For 12 sheets that contain selenium, I calculated the effective hole mass and effective electron mass with r2SCAN in VASP 6.6.1. The results are in the table below. For the structures themselves, I relied on an earlier relaxation with r2SCAN+D3(BJ).

| crystal | form | hole mass (mₑ) | electron mass (mₑ) |
|---|---|---|---|
| ZrSeS | single layer | 0.232 | 0.468 |
| Hf3SeS5 | 3 layers | 0.273 | 0.455 |
| W2Se3S | single layer | 0.425 | 0.345 |
| BiSbTe2Se | single layer | 0.466 | 0.129 |
| WMoTeSe3 | single layer | 0.547 | 0.480 |
| Bi2Te2Se | 2 layers | 0.576 | 0.098 |
| MoSe2 | single layer | 0.600 | 0.504 |
| Mo2TeSe2S | single layer | 0.631 | 0.552 |
| MoTeSe | single layer | 0.757 | 0.571 |
| GaSe | single layer | 0.889 | 0.272 |
| InSe | 4 layers | 0.942 | 0.315 |
| GaInTeSe | 2 layers | 2.593 | 0.153 |

I see no clear relation between the effective electron mass and the effective hole mass in this table. The largest effective electron mass belongs to MoTeSe (0.571 mₑ), and the smallest effective electron mass to Bi2Te2Se (0.098 mₑ).